Table of minimum optical phonon frequency and maximum zone-centre phonon frequency without LO shift for crystals of space group P-3m1

The table lists the minimum optical phonon frequency and maximum zone-centre phonon frequency without LO shift of 14 crystals of space group P-3m1. All values come from calculations with PET-OMat-S in UPET.

```
crystal,min. optical phonon at Γ (cm⁻¹),"max. phonon at Γ, no LO shift (cm⁻¹)"
Sn2PbTe3,-26.79,127.65
Ni2Bi3,55.65,147.00
Ge2SnTe2Se,-85.00,152.88
NiPd5Te6,29.08,191.94
NiAuSb2,64.04,200.83
CaMg2Sb2,73.82,238.18
Ta2NbCo9,93.87,258.34
Al6CoCu2,86.26,315.61
ScNb2AsS4,-71.90,421.47
Cu4AgS4,31.57,427.85
CaMg2N2,175.58,473.90
TiCrN2,97.08,570.37
HfMo2N3,107.48,582.83
Li2MnN2,295.88,669.76
```

The minimum optical phonon frequency ranges from −85.00 cm⁻¹ for Ge2SnTe2Se to 295.88 cm⁻¹ for Li2MnN2. The table shows a tendency for the minimum optical phonon frequency to be higher when the maximum zone-centre phonon frequency without LO shift is higher. One exception involves ScNb2AsS4 and Ni2Bi3. The maximum zone-centre phonon frequency without LO shift of ScNb2AsS4 (421.47 cm⁻¹) exceeds that of Ni2Bi3 (147.00 cm⁻¹), while its minimum optical phonon frequency (−71.90 cm⁻¹) is lower than that of Ni2Bi3 (55.65 cm⁻¹). A negative value in the phonon table marks an imaginary frequency, and an imaginary frequency shows that the structure is not stable in this form.